# Log entry: shear modulus, mean nearest-neighbour distance, bulk modulus and formation energy of crystals of space group Amm2 that contain platinum

Below are the shear modulus, mean nearest-neighbour distance, bulk modulus and formation energy for 8 crystals of space group Amm2 that contain platinum. I computed every value with PET-OMat-S in UPET.

| crystal | shear modulus (GPa) | mean nearest-neighbour distance (Å) | bulk modulus (GPa) | formation energy (eV/atom) |
|---|---|---|---|---|
| NiPtIr2Si4 | 70.3 | 2.410 | 200.04 | −0.53 |
| Co2Pt4Ge3 | 43.7 | 2.435 | 176.70 | −0.27 |
| TiAl2CoPt2 | 80.7 | 2.600 | 175.59 | −0.76 |
| Fe2Ni4PdPt | 82.3 | 2.514 | 166.10 | −0.11 |
| Al4CoNiPt2 | 37.0 | 2.526 | 164.55 | −0.77 |
| Pd4Pt2Ge3 | 35.5 | 2.536 | 159.77 | −0.50 |
| AgAu2Pd2Pt | 41.1 | 2.831 | 151.31 | −0.05 |
| La2AuPt3Sn4 | 15.9 | 2.842 | 93.45 | −0.77 |

The mean nearest-neighbour distance runs from 2.410 Å for NiPtIr2Si4 up to 2.842 Å for La2AuPt3Sn4. The mean nearest-neighbour distance and the bulk modulus tend to move in opposite directions in this table, although a few rows break the pattern. TiAl2CoPt2 and Al4CoNiPt2 do not fit the trend: mean nearest-neighbour distance 2.600 Å against 2.526 Å, yet bulk modulus 175.59 GPa against 164.55 GPa, so the bulk modulus of TiAl2CoPt2 is higher. AgAu2Pd2Pt and La2AuPt3Sn4 have nearly the same mean nearest-neighbour distance (2.831 Å and 2.842 Å), but clearly different bulk moduli (151.31 GPa and 93.45 GPa).

A caveat: calculations of this kind don't show which of these crystals can be made, and a few exist only in theory.